Computed volume per atom, band gap and maximum zone-centre phonon frequency without LO shift for crystals of space group Pmm2

In Quantum ESPRESSO, with PBEsol, the volume per atom, band gap and maximum zone-centre phonon frequency without LO shift were calculated for 7 crystals of space group Pmm2, and the table reports the results.

| crystal | volume per atom (Å³) | band gap (eV) | max. phonon at Γ, no LO shift (cm⁻¹) |
|---|---|---|---|
| MgMnTeSe | 28.353 | 0.55 | 267.3 |
| GaInSbP | 26.778 | 0.00 | 300.8 |
| PtIrSi2 | 13.949 | 0.00 | 383.5 |
| HfTiPb2O6 | 13.380 | 2.33 | 724.6 |
| SrZrTiPbO6 | 13.320 | 2.32 | 786.6 |
| Ca2ScNbO6 | 13.086 | 2.46 | 794.5 |
| TaNbC2 | 11.323 | 0.00 | 570.6 |

In general, a larger band gap goes with a higher maximum zone-centre phonon frequency without LO shift in this table. The tendency does not hold for MgMnTeSe and PtIrSi2. Of the two, MgMnTeSe has the larger band gap (0.55 eV against 0.00 eV), while its maximum zone-centre phonon frequency without LO shift is lower: 267.3 cm⁻¹ against 383.5 cm⁻¹. The 3 crystals that contain oxygen have a mean band gap of 2.37 eV, the others one of 0.14 eV.

Band gaps calculated with PBEsol are usually smaller than measured ones.